The following table gives the calculated longitudinal speed of sound, Young's modulus and maximum zone-centre phonon frequency without LO shift for each of 9 crystals that contain niobium. All values were obtained with SevenNet-0 in SevenNet.

| crystal | structure | longitudinal speed of sound (km/s) | Young's modulus (GPa) | max. phonon at Γ, no LO shift (cm⁻¹) |
|---|---|---|---|---|
| Nb4S5O5 | P-1 | 4.025 | 31.1 | 784.55 |
| NbPt6Mo | P-6m2 | 4.152 | 138.5 | 138.62 |
| Ba2NbO4 | I4/mmm | 4.719 | 102.8 | 481.95 |
| NbRe2Mo | C2/m | 4.911 | 118.4 | 203.25 |
| TaNbCo4 | F-43m | 5.042 | 151.5 | 303.69 |
| LuNbO4 | Cmmm | 6.195 | 190.8 | 743.89 |
| Nb6PC5 | P-31m | 6.216 | 112.7 | 642.72 |
| Ta2Nb3C2N3 | Amm2 | 6.621 | 328.4 | 597.45 |
| Nb4CN3 | Cmmm | 6.950 | 206.9 | 570.51 |

Among these crystals, Nb4S5O5 has the highest maximum zone-centre phonon frequency without LO shift and NbPt6Mo the lowest. No consistent connection between the longitudinal speed of sound and the maximum zone-centre phonon frequency without LO shift can be discerned in these data. Grouping the table, we obtain a mean maximum zone-centre phonon frequency without LO shift of 670.13 cm⁻¹ for the 3 crystals that contain oxygen and of 409.37 cm⁻¹ for all others.